## Mean nearest-neighbour distance, density and formation energy computed for crystals of space group Pm-3m

For 6 crystals of space group Pm-3m, mean nearest-neighbour distance, density and formation energy were calculated with PET-OMat-S using UPET. The results are given below. Mean atomic mass is listed for reference. It is determined by the formula and not by the calculations.

```
crystal      mean atomic mass (u)  mean nearest-neighbour distance (Å)  density (g/cm³)  formation energy (eV/atom)
Li3TaTe4                    89.02                               2.9779            5.598                        0.31
Al8Fe4Co3Ni                 42.17                               2.4638            5.992                       -0.49
GaAl3As4                    56.29                               2.6628            4.951                       -0.14
GdB6                        31.73                               1.8344            5.306                       -0.45
InFe3C                      58.87                               2.0850            8.559                        0.05
Ca3PCl3                     36.79                               2.8560            2.295                       -2.14
```

Of all entries, Li3TaTe4 has the highest formation energy, 0.31 eV/atom, and Ca3PCl3 the lowest, -2.14 eV/atom. Crystals with a higher formation energy mostly have a higher mean atomic mass as well. The tendency does not hold for GdB6 compared with Al8Fe4Co3Ni. Although the formation energy of GdB6 is higher (-0.45 eV/atom against -0.49 eV/atom), its mean atomic mass, 31.73 u, is lower than the 42.17 u of Al8Fe4Co3Ni.